### Carbon-doped crystals that contain germanium and their calculated substitution energy, distance to the site's neighbours and change in volume per atom

Each row is one of 10 carbon-doped crystals that contain germanium, and the columns give the substitution energy, distance to the site's neighbours and change in volume per atom. The numbers are calculated, using SevenNet-0 as implemented in SevenNet 0.13.0.

```
crystal     crystal structure                     defect  substitution energy (eV)  mean distance to neighbours (Å)  change in volume (%)
Ge2SiN4                P2_1/m  C-doped, cell of 28 atoms                     2.696                           1.8133                   1.1
Si3Ge3N8                   Cc  C-doped, cell of 28 atoms                     2.914                           1.8179                   1.2
Si5Ge7N16                  P1  C-doped, cell of 28 atoms                     2.766                           1.8254                   1.3
Ge3N4                  P6_3/m  C-doped, cell of 28 atoms                     2.309                           1.8647                   1.2
TiSi2Ge3N8                 Pm  C-doped, cell of 42 atoms                     3.219                           1.8767                   0.8
Si7Ge                      R3  C-doped, cell of 32 atoms                     1.024                           1.9562                  -4.5
Zr3Ge3N8                   R3  C-doped, cell of 28 atoms                     1.580                           1.9712                  -0.1
Ge5SnN8                  R-3m  C-doped, cell of 28 atoms                     1.909                           2.0158                   0.6
Si6Ge7Sn                   R3  C-doped, cell of 42 atoms                     1.743                           2.0390                  -2.7
SiGe2Sn                 P-4m2  C-doped, cell of 32 atoms                     1.946                           2.1137                  -3.8
```

The change in volume per atom and the distance to the site's neighbours mostly pull in opposite directions here. Where the change in volume per atom is larger, the distance to the site's neighbours is usually smaller. One pair that breaks the pattern is C-doped Si5Ge7N16 and C-doped Ge2SiN4. The change in volume per atom of C-doped Si5Ge7N16 is 1.3 % and that of C-doped Ge2SiN4 is 1.1 %, yet the distance to the site's neighbours of C-doped Si5Ge7N16, 1.8254 Å, is larger than the 1.8133 Å of C-doped Ge2SiN4. Look also at C-doped Ge5SnN8 and C-doped Si7Ge. Here C-doped Ge5SnN8 has the larger change in volume per atom, 0.6 % against -4.5 %, while its distance to the site's neighbours, at 2.0158 Å, is larger than that of C-doped Si7Ge, which is 1.9562 Å.

All defects here are neutral. Their energies assume that atoms are exchanged with the pure elements.